### Calculated electron affinity and minimum direct gap for sheets that contain sulfur

We calculated electron affinity and minimum direct gap for 9 sheets that contain sulfur with LDA in VASP, and the results are collected in the table below. Before these calculations, the structures were relaxed with a different method, PBE+D3(BJ).

| crystal | form | electron affinity (eV) | minimum direct gap (eV) |
|---|---|---|---|
| ZrHfSn2S8 | 2 layers | 5.6 | 1.38 |
| SnS2 | 3 layers | 5.5 | 1.56 |
| BiSbS3 | 3 layers | 5.5 | 0.50 |
| Hf3SeS5 | single layer | 5.4 | 1.59 |
| PtSnS4 | 3 layers | 5.2 | 1.22 |
| PtS2 | 3 layers | 5.1 | 1.03 |
| NbReWS6 | single layer | 4.6 | 1.42 |
| Sb2S3 | 3 layers | 4.5 | 1.25 |
| As2S3 | 2 layers | 4.3 | 1.83 |

There is no obvious pattern connecting minimum direct gap with electron affinity in the table. The minimum direct gap is largest for As2S3, at 1.83 eV, and smallest for BiSbS3, at 0.50 eV.